**Computed minimum optical phonon frequency, Debye temperature and formation energy for crystals of space group I-4m2 that contain selenium**

The minimum optical phonon frequency, Debye temperature and formation energy of the 9 crystals of space group I-4m2 that contain selenium in the following table are calculated values, obtained with PET-MAD-S 1.6 as implemented in UPET 0.3.1.

| crystal | min. optical phonon at Γ (cm⁻¹) | elastic Debye temperature (K) | formation energy (eV/atom) |
|---|---|---|---|
| MgCd4Te3Se2 | 28.9 | 170 | −0.78 |
| MgZn4Te3Se2 | 44.1 | 239 | −0.81 |
| LiIn2BiSe2 | 31.8 | 183 | −0.66 |
| Zn3Te2Se | 58.5 | 243 | −0.67 |
| MgHg4Te3Se2 | 17.9 | 143 | −0.46 |
| Mg3Te2Se | 53.5 | 214 | −1.20 |
| Mg2Zn3SeS4 | 60.0 | 331 | −1.23 |
| MgZn2SeS2 | 77.1 | 324 | −1.18 |
| Cd4HgSe5 | 22.2 | 170 | −0.66 |

Among the entries, MgZn2SeS2 has the highest minimum optical phonon frequency at 77.1 cm⁻¹, while MgHg4Te3Se2 has the lowest, at 17.9 cm⁻¹. There is a general tendency for the Debye temperature to be higher in crystals whose minimum optical phonon frequency is higher. The tendency does not hold for every pair. Mg3Te2Se has the higher minimum optical phonon frequency (53.5 cm⁻¹ against 44.1 cm⁻¹ for MgZn4Te3Se2), yet its Debye temperature of 214 K is lower than that of MgZn4Te3Se2, at 239 K. The minimum optical phonon frequency decreases step by step along the series MgZn4Te3Se2 44.1 cm⁻¹, MgCd4Te3Se2 28.9 cm⁻¹, MgHg4Te3Se2 17.9 cm⁻¹.